Here 14 crystals of three elements appear with their density and elastic constant C33, each computed with PET-OMat-S using UPET 0.3.1.

```
crystal   structure  density (g/cm³)  C33 (GPa)
Fe2PdPt      P4/mmm            12.35      265.4
CaTa2O6    P4_2/mnm             7.12      373.4
Sc2ZrN3       P-3m1             5.27      410.4
ZrTiCu       P4/nmm             6.41      173.2
Nb3P2C          R32             6.59      380.9
Tl3BrCl2      P-6m2             5.89       32.2
Zr4HfN5        R-3m             8.46      371.8
Cu5Se2S3        R3m             5.06      118.4
MgHfHg6       P-6m2            13.15      108.0
Sc2AlAg5       R-3m             7.42      152.2
In5As4N       I-4m2             5.59       75.8
MnFe4Ni2       R-3m             8.26      300.4
CoPdSi        P-62m             8.45      255.9
Ga3SbP2       I-4m2             4.58       94.9
```

Of all entries, MgHfHg6 reaches the highest density (13.15 g/cm³), while Ga3SbP2 stays at the lowest (4.58 g/cm³). Knowing the density tells us little about the elastic constant C33 here.